Computed minimum direct gaps of crystals of space group P4/nmm

The table lists the minimum direct gaps of 10 crystals of space group P4/nmm, calculated with PBE in VASP 6.6.1. All structures were first relaxed with PBEsol. No calculation is needed for the mean atomic mass, which follows from the formula.

```
crystal     minimum direct gap (eV)  mean atomic mass (u)
SrCaF4                         7.12                 33.95
BaSrF4                         6.94                 50.16
PbClF                          3.49                 87.22
BaSrZrHfO6                     3.41                 59.07
BaSrHfSnO6                     2.60                 61.81
BaSrHfTiO6                     1.84                 54.73
SrZnNF                         1.43                 46.50
LiBeAs                         1.31                 30.29
SrZnPF                         0.89                 50.74
KAgTe                          0.83                 91.52
```

Minimum direct gap and mean atomic mass appear unrelated in these data. Range of the minimum direct gap: from 0.83 eV for KAgTe to 7.12 eV for SrCaF4. Some of these crystals exist only on paper, and calculations of this kind do not show which of them can be made.